Here are calculated values for 13 point defects in crystals that contain gallium, covering defect formation energy and maximum gap near the Fermi level, obtained with PBE+D3(BJ) using GPAW.

```
crystal      crystal structure                                                                      defect  defect formation energy (eV)  max. gap near the Fermi level (eV)
Ga2In2SeS3                P3m1                           Se-on-Ga antisite (site 2 of 2), cell of 32 atoms                         2.581                                0.67
GaInSeS                   P3m1                           Se-on-S antisite (next to 3 In), cell of 32 atoms                         0.325                                0.52
GaSBr                     Pmmn                                           Br interstitial, cell of 25 atoms                         2.028                                1.29
Al3Ga5Se8                 P3m1                                  Al vacancy (site 1 of 3), cell of 47 atoms                         2.322                                0.98
GaS                       R-3m      Ga vacancy, +2.4% biaxial strain in the (0001) plane, cell of 63 atoms                         1.060                                0.91
Ga3InSeS3                 P3m1                           In-on-Ga antisite (site 1 of 3), cell of 32 atoms                         0.276                                1.09
Ga6In2Se5S3               P3m1                            In-on-S antisite (site 2 of 3), cell of 48 atoms                         3.212                                0.20
Ga3InSe2S2                P3m1                                  Se vacancy (site 1 of 2), cell of 31 atoms                         2.766                                0.31
AlGa2AsP2                 P3m1                  Al-on-Ga antisite (next to 3 As and 1 P), cell of 24 atoms                        −0.266                                1.37
Ga4Se3S                   P3m1  S interstitial, −2.4% biaxial strain in the (0001) plane, cell of 33 atoms                         1.508                                0.99
GaSe                  P6_3/mmc                                           Se interstitial, cell of 33 atoms                         1.986                                0.68
Ga2SeS                   P-3m1                                            S interstitial, cell of 33 atoms                         0.232                                1.03
Ga2TeSe                     Cm                                  Te vacancy (site 1 of 3), cell of 35 atoms                         2.087                                0.67
```

The maximum gap near the Fermi level is largest for the Al-on-Ga antisite in AlGa2AsP2, at 1.37 eV, and smallest for the In-on-S antisite in Ga6In2Se5S3, at 0.20 eV. There is a general tendency for the defect formation energy to be lower where the maximum gap near the Fermi level is larger, with some exceptions. One pair that goes against the trend is the Al vacancy in Al3Ga5Se8 and the Se-on-S antisite in GaInSeS. The maximum gap near the Fermi level is 0.98 eV for the Al vacancy in Al3Ga5Se8 and 0.52 eV for the Se-on-S antisite in GaInSeS, while the defect formation energy is 2.322 eV and 0.325 eV, so the defect formation energy of the Al vacancy in Al3Ga5Se8 is higher despite its larger maximum gap near the Fermi level. Taking only the 10 crystals that contain selenium, the average maximum gap near the Fermi level is 0.71 eV, compared with 1.19 eV for those that do not. These are neutral defects, and the energies assume that atoms are exchanged with the pure elements.